# Volume per atom and density of crystals with the zinc-blende structure

The volume per atom and density of 8 crystals with the zinc-blende structure were calculated with PBE in VASP and are gathered in the table that follows.

```
crystal  volume per atom (Å³)  density (g/cm³)
IrO                      13.6             12.7
BeAs                     17.4              4.0
AlRu                     21.2              5.0
LaH                      21.7              5.4
AuW                      24.6             12.8
MgRe                     26.8              6.5
IrBi                     28.9             11.5
SnTe                     46.9              4.4
```

Across these crystals, knowing the volume per atom says little about the density. The densities here are computed as the mean atomic mass in u divided by the volume per atom in Å³, times 1.6605 to convert to g/cm³. No crystal here exceeds SnTe in volume per atom, and none falls below IrO, whose value of 13.6 Å³ compares with 46.9 Å³ for SnTe.